Calculated values of net spin moment per atom outside the frozen 4f shells, volume per atom and formation energy for 6 crystals that contain europium follow. Method: PBE+U. Program: VASP. The mean atomic mass is not calculated but follows from the formula.

```json
[
  {"crystal": "EuHo2O4", "structure": "Pnma", "net moment per atom, without frozen 4f (μB)": 1.000, "mean atomic mass (u)": 78.0, "volume per atom (Å³)": 14.70, "formation energy (eV/atom)": -3.757},
  {"crystal": "SmEuCuS3", "structure": "Pnma", "net moment per atom, without frozen 4f (μB)": 1.167, "mean atomic mass (u)": 77.0, "volume per atom (Å³)": 22.58, "formation energy (eV/atom)": -1.919},
  {"crystal": "Li8Nd5Eu2Si10", "structure": "Cmmm", "net moment per atom, without frozen 4f (μB)": 0.000, "mean atomic mass (u)": 54.5, "volume per atom (Å³)": 20.26, "formation energy (eV/atom)": -0.523},
  {"crystal": "NdEuZn2Rh2", "structure": "Pnma", "net moment per atom, without frozen 4f (μB)": 1.174, "mean atomic mass (u)": 105.5, "volume per atom (Å³)": 20.58, "formation energy (eV/atom)": -0.509},
  {"crystal": "NdEuSi9", "structure": "Pmmn", "net moment per atom, without frozen 4f (μB)": 0.000, "mean atomic mass (u)": 49.9, "volume per atom (Å³)": 19.46, "formation energy (eV/atom)": -0.146},
  {"crystal": "Sm4EuZn3Be2", "structure": "P4/mmm", "net moment per atom, without frozen 4f (μB)": 0.707, "mean atomic mass (u)": 96.8, "volume per atom (Å³)": 23.61, "formation energy (eV/atom)": -0.072}
]
```

For SmEuCuS3 the net spin moment per atom outside the frozen 4f shells is 1.167 μB and the mean atomic mass is 77.0 u. For NdEuZn2Rh2 they are 1.174 μB and 105.5 u, so only the mean atomic mass differs clearly. The mean atomic mass mostly follows the net spin moment per atom outside the frozen 4f shells, being higher in crystals whose net spin moment per atom outside the frozen 4f shells is larger. SmEuCuS3 is an exception: its net spin moment per atom outside the frozen 4f shells is larger than that of Sm4EuZn3Be2 (1.167 μB against 0.707 μB), yet its mean atomic mass is lower (77.0 u against 96.8 u). Mean net spin moment per atom outside the frozen 4f shells: 0.391 μB for the 3 crystals that contain neodymium, 0.958 μB for the rest.

These calculations say nothing about whether every crystal listed can be made. Some of them exist only on paper.